### Calculated minimum direct gap, electron affinity and ionisation energy for films with (010) faces

The numbers below are calculated, not measured: minimum direct gap, electron affinity and ionisation energy for 12 films with (010) faces, obtained with LAK in VASP. The crystal structures were relaxed beforehand with r2SCAN, not with the method used for these values.

```
crystal          crystal structure    film  minimum direct gap (eV)  electron affinity (eV)  ionisation energy (eV)
TiGeO4(010)                   Cmmm   6.5 Å                     2.37                    5.89                    8.27
SnSiO4(010)                   Cmmm   6.4 Å                     2.51                    5.38                    7.86
AlAgO2(010)                 Pna2_1  10.3 Å                     1.50                    4.83                    6.08
B4PN3(010)                      Cm   6.8 Å                     2.42                    4.08                    5.92
BiSI(010)                     Pnma   6.2 Å                     1.83                    4.01                    5.80
Al4GaSb5(010)                 Imm2  10.9 Å                     1.62                    3.97                    4.93
InAlN2(010)                 Pna2_1  10.0 Å                     1.75                    3.95                    5.70
Ge2BiSbTe5(010)                 Cm  12.1 Å                     0.73                    3.86                    4.55
CdSb(010)                     Pbca  12.4 Å                     0.95                    3.76                    4.58
Al2InBi2As(010)                 Cm   8.9 Å                     1.09                    3.57                    4.60
PbF2(010)                     Pnma   9.6 Å                     4.81                    1.59                    6.34
RbO(010)                      Immm  11.9 Å                     1.54                    1.23                    2.77
```

As a rough rule, crystals with a larger minimum direct gap here also tend to have a higher ionisation energy, though not in every case. InAlN2(010) and AlAgO2(010) go against the trend. The minimum direct gap is larger for InAlN2(010) (1.75 eV versus 1.50 eV), but the ionisation energy of InAlN2(010) (5.70 eV) is lower than that of AlAgO2(010) (6.08 eV). If you sort by ionisation energy, TiGeO4(010) comes out on top with 8.27 eV and RbO(010) at the bottom with 2.77 eV.